## Table of formation energy, effective electron mass and mean nearest-neighbour distance for crystals of space group I4mm

We consider 17 crystals of space group I4mm. Their formation energy, effective electron mass and mean nearest-neighbour distance were calculated with VASP 6.6.1 at the r2SCAN level and are listed below.

| crystal | formation energy (eV/atom) | electron mass (mₑ) | mean nearest-neighbour distance (Å) |
|---|---|---|---|
| TaSbO5 | -2.088 | 1.00 | 1.8954 |
| Ba2Ca2BiPS | -1.486 | 0.26 | 2.9744 |
| BaMg3Nb2Al2O12 | -2.903 | 0.60 | 1.9282 |
| BaLaAlO4 | -3.398 | 0.64 | 2.1292 |
| Sr4Cu4Se2SOF4 | -2.252 | 0.36 | 2.3790 |
| HfWO5 | -2.791 | 0.48 | 1.8673 |
| Cs2SnBr5Cl | -1.605 | 0.44 | 2.8635 |
| Ca2Pb2BiSbS | -0.772 | 0.26 | 2.8588 |
| Cs2SnPbBrCl5 | -1.660 | 0.27 | 3.0232 |
| ZrHfPb2O6 | -2.800 | 0.33 | 2.1340 |
| Ca3HfTiO7 | -3.446 | 0.71 | 2.0713 |
| BaSrTi2O6 | -3.467 | 0.64 | 2.0937 |
| LaMgScO4 | -3.299 | 0.65 | 1.9814 |
| Ba4BiPO | -1.708 | 0.26 | 2.9022 |
| Rb2KAsCl5F | -1.825 | 0.99 | 2.5973 |
| ZrTiGe2O6 | -2.389 | 0.43 | 1.9506 |
| Ba4BiPSe | -1.253 | 0.16 | 3.1412 |

Of the crystals listed, Ca2Pb2BiSbS has the highest formation energy, -0.772 eV/atom, and BaSrTi2O6 the lowest, -3.467 eV/atom. A tendency can be seen in the table: a larger mean nearest-neighbour distance mostly comes with a higher formation energy. Not every pair follows this pattern. For BaLaAlO4 the mean nearest-neighbour distance is 2.1292 Å and for TaSbO5 it is 1.8954 Å, so BaLaAlO4 has the larger mean nearest-neighbour distance, yet the formation energy of BaLaAlO4, -3.398 eV/atom, is lower than the -2.088 eV/atom of TaSbO5. Comparing BaSrTi2O6 with HfWO5 yields one more exception: the mean nearest-neighbour distance is larger for BaSrTi2O6 (2.0937 Å) than for HfWO5 (1.8673 Å), but the formation energy of BaSrTi2O6 (-3.467 eV/atom) is lower than that of HfWO5 (-2.791 eV/atom). Of the crystals in the table, 11 contain oxygen. Their mean formation energy is -2.776 eV/atom, and that of the others -1.433 eV/atom.